The table below lists the minimum optical phonon frequency and Fermi velocity of 9 crystals of space group Fm-3m. I calculated all values with r2SCAN in the unnamed plane-wave code.

| crystal | min. optical phonon at Γ (cm⁻¹) | mean Fermi velocity (×10⁵ m/s) |
|---|---|---|
| Zr3Sn | 121.67 | 2.3 |
| Ti3Sn | 165.56 | 2.6 |
| Li3Y | 226.86 | 3.2 |
| V3W | 203.60 | 4.5 |
| Ni3Sn | 165.21 | 5.0 |
| Ta3W | 148.14 | 6.4 |
| YSn3 | 62.59 | 6.5 |
| YCd3 | 95.18 | 8.7 |
| Au3Bi | 30.86 | 11.0 |

As a rule, where the minimum optical phonon frequency is higher, the Fermi velocity is lower. Compare V3W with Zr3Sn: with minimum optical phonon frequency values of 203.60 cm⁻¹ and 121.67 cm⁻¹, the minimum optical phonon frequency of V3W is higher. Its Fermi velocity, however, is higher, at 4.5 ×10⁵ m/s against 2.3 ×10⁵ m/s. No crystal in the table has a Fermi velocity above that of Au3Bi (11.0 ×10⁵ m/s) or below that of Zr3Sn (2.3 ×10⁵ m/s). I split the table into the 4 crystals that contain tin and the remaining ones. Their mean Fermi velocities are 4.1 ×10⁵ m/s and 6.8 ×10⁵ m/s.